In the following table, 20 point defects in crystals that contain lead are compared by their change in volume per atom and substitution energy, each value calculated with PBEsol in the unnamed plane-wave code.

| crystal | crystal structure | defect | change in volume (%) | substitution energy (eV) |
|---|---|---|---|---|
| Si5Pb3 | Pmm2 | B-doped, cell of 32 atoms | -2.9 | 0.33 |
| CuPb2TeO6 | I4/m | P-doped, cell of 50 atoms | 4.3 | 4.02 |
| La5Pb3Cl | P6_3/mcm | Si-doped, cell of 36 atoms | -1.2 | 0.22 |
| Ag5Pb2O6 | P-31m | Na-doped, cell of 26 atoms | 0.7 | -2.31 |
| Pb5Te2Se2S | R3m | Sb-doped, cell of 30 atoms | -0.8 | 1.37 |
| Sn3PbTe4 | Cmmm | In-doped, cell of 32 atoms | -0.5 | 0.18 |
| HgSn2Pb3Se6 | P-1 | Au-doped, cell of 36 atoms | -1.1 | 1.47 |
| Pb2SeS | P4/mmm | Sn-doped, cell of 32 atoms | -0.2 | 0.19 |
| In4Sn3Pb | I-42m | As-doped, cell of 32 atoms | -1.7 | -0.25 |
| CaMo2PbO8 | I-4 | V-doped, cell of 24 atoms | -4.6 | 0.50 |
| Pb3SeS2 | I4/mmm | P-doped, cell of 30 atoms | -0.8 | 1.78 |
| Pb6Te2Se3S | P3m1 | Li-doped, cell of 36 atoms | -1.9 | -0.40 |
| SnPbTe2 | R-3m | I-doped, cell of 28 atoms | 0.9 | 0.10 |
| Ta3Pb | Pm-3n | Hf-doped, cell of 32 atoms | 0.6 | -0.14 |
| SiGe2Pb | P-4m2 | B-doped, cell of 32 atoms | -2.7 | 0.95 |
| HfPbO3 | Pbam | Sb-doped, cell of 40 atoms | 0.1 | 1.92 |
| PbTiO3 | P4mm | Mg-doped, cell of 40 atoms | 2.7 | 5.22 |
| PbTe | rock salt | Mg-doped, cell of 32 atoms | -1.2 | -0.66 |
| SnPb3Se4 | Pmn2_1 | Ge-doped, cell of 32 atoms | -0.9 | 0.74 |
| SnPb4Se5 | R-3m | Au-doped, cell of 30 atoms | -1.5 | 1.86 |

Judging from these values, change in volume per atom and substitution energy are not related in any evident manner. Of all the entries, Mg-doped PbTiO3 reaches the highest substitution energy and Na-doped Ag5Pb2O6 the lowest substitution energy, at 5.22 eV and -2.31 eV respectively.

The defects are neutral, and their energies are for atoms exchanged with the pure elements.